# Calculated values of ionisation energy, electron affinity and band gap, films with (110) faces

This table collects calculated ionisation energy, electron affinity and band gap for 8 films with (110) faces. The calculations used HSE06 and were carried out in VASP. Before the present calculations, each structure was relaxed with r2SCAN.

| crystal | crystal structure | film | ionisation energy (eV) | electron affinity (eV) | band gap (eV) |
|---|---|---|---|---|---|
| HgSe(110) | zinc blende | 10.9 Å | 5.8 | 4.76 | 0.99 |
| CuI(110) | zinc blende | 6.3 Å | 5.8 | 3.67 | 2.11 |
| AlN(110) | rock salt | 10.0 Å | 5.4 | 3.07 | 2.33 |
| NaH(110) | rock salt | 10.2 Å | 4.9 | 1.03 | 3.85 |
| HgS(110) | zinc blende | 16.7 Å | 6.1 | 5.04 | 1.04 |
| CuInS2(110) | I-42d | 5.8 Å | 5.9 | 3.99 | 1.95 |
| SrCaPCl(110) | P4/mmm | 9.1 Å | 3.8 | 2.15 | 1.65 |
| Mg2Si(110) | antifluorite | 11.2 Å | 4.2 | 3.42 | 0.80 |

Crystals with a higher ionisation energy tend to have a larger electron affinity as well, though not without exception. One exception is AlN(110) compared with Mg2Si(110). Its ionisation energy of 5.4 eV exceeds the 4.2 eV of Mg2Si(110), while its electron affinity of 3.07 eV is smaller than the 3.42 eV of Mg2Si(110). At 6.1 eV, the ionisation energy of HgS(110) is the highest in the set. The ionisation energy of SrCaPCl(110), 3.8 eV, is the lowest.